### Point defects in crystals that contain indium and their computed maximum gap near the Fermi level and change in volume per atom

For 15 point defects in crystals that contain indium, the following table gives the maximum gap near the Fermi level and change in volume per atom. These values come from calculations with PBE, carried out in VASP.

```
crystal     crystal structure                      defect  max. gap near the Fermi level (eV)  change in volume (%)
AlIn2AsP2                P3m1   C-doped, cell of 24 atoms                                 0.7                  -3.8
InFeO3                    R32  Co-doped, cell of 40 atoms                                 0.3                  -0.3
Al3InN4                 Pm-3m   Y-doped, cell of 32 atoms                                 1.8                   1.6
GaInO3               P6_3/mmc   N-doped, cell of 30 atoms                                 1.1                   0.6
AlInSbP                   R3m  Si-doped, cell of 28 atoms                                 0.3                   0.5
YScInN3                  I4mm  Ti-doped, cell of 30 atoms                                 0.6                  -0.7
InP                  wurtzite                    5.56% Ge                                 0.3                   0.7
ScGaIn2O6                  R3  Hf-doped, cell of 40 atoms                                 2.0                   1.4
Al3Ga2InN6                 Cm                    16.7% Ge                                 1.7                   2.0
AlInSbAs                  R3m  Mg-doped, cell of 28 atoms                                 0.2                  -0.9
Al4GaInN6                  Cm                     8.33% S                                 1.6                   5.9
Al2GaInO6                  R3  Sc-doped, cell of 40 atoms                                 3.1                   1.3
AlInP2                  P-4m2  Ge-doped, cell of 32 atoms                                 1.1                   0.9
InAlN2                   P3m1   O-doped, cell of 36 atoms                                 0.3                   0.4
Al2Ga3InN6                 Cm   O-doped, cell of 24 atoms                                 1.2                   1.3
```

The table suggests that the change in volume per atom follows the maximum gap near the Fermi level in the same direction, so that a larger maximum gap near the Fermi level generally goes along with a larger change in volume per atom. A counterexample is provided by Sc-doped Al2GaInO6, whose maximum gap near the Fermi level of 3.1 eV is larger than the 1.6 eV of Al4GaInN6 with 8.33% S, while its change in volume per atom (1.3 %) is nevertheless smaller than the 5.9 % of Al4GaInN6 with 8.33% S.